## A comparison of mean nearest-neighbour distance, work function and density of states near the Fermi level in sheets that contain selenium

For each of 6 sheets that contain selenium, the mean nearest-neighbour distance, work function and density of states near the Fermi level given in the table were obtained from WC calculations carried out with GPAW.

```
crystal  mean nearest-neighbour distance (Å)  work function (eV)  DOS within 0.2 eV of the Fermi level (states/eV per atom)
WSnSe4                                  2.57                 5.2                                                       0.27
Bi3Se4                                  2.89                 4.6                                                       0.33
TaWSe4                                  2.55                 5.4                                                       0.56
VWSe4                                   2.49                 5.4                                                       0.56
NbWSe4                                  2.54                 5.4                                                       0.59
TaSe2                                   2.59                 5.4                                                       0.80
```

The data suggest a general tendency: where the work function is larger, the density of states near the Fermi level is usually higher too. One departure from the trend concerns WSnSe4 and Bi3Se4. With 5.2 eV against 4.6 eV, WSnSe4 has the larger work function, but its density of states near the Fermi level (0.27 states/eV per atom) is lower than that of Bi3Se4 (0.33 states/eV per atom). The density of states near the Fermi level ranges from 0.27 states/eV per atom for WSnSe4 to 0.80 states/eV per atom for TaSe2.